Here are 10 crystals of space group P1 with their mean nearest-neighbour distance and transverse speed of sound. None of these numbers were measured. They come from PET-MAD-S 1.6 calculations run in UPET.

```
crystal        mean nearest-neighbour distance (Å)  transverse speed of sound (km/s)
SiSn3Se7S                                     2.40                              1.54
Zn2CdHg3Te6                                   2.71                              1.55
Al3In3Sb2AsP3                                 2.50                              2.66
Al2Ga4As3P3                                   2.39                              3.24
Ga4B2Sb3P3                                    2.22                              3.24
Al2Ga3InAs2N4                                 2.04                              3.61
Zn4SiGe3N8                                    1.86                              3.89
Zn4Si3GeN8                                    1.82                              4.26
Y2Sc4AlGaN8                                   2.13                              4.88
MgZn3Si4N8                                    1.82                              5.17
```

SiSn3Se7S and Al2Ga4As3P3 have nearly the same mean nearest-neighbour distance, 2.40 Å and 2.39 Å. Their transverse speed of sound differs clearly, though: 1.54 km/s against 3.24 km/s. In most cases, the crystal with the larger mean nearest-neighbour distance has the lower transverse speed of sound. Not every crystal fits. Y2Sc4AlGaN8 has a larger mean nearest-neighbour distance than Zn4SiGe3N8, 2.13 Å against 1.86 Å. Yet its transverse speed of sound is higher, 4.88 km/s against 3.89 km/s. These are calculated results. They do not show whether all of the crystals can be made, and some of them exist only on paper.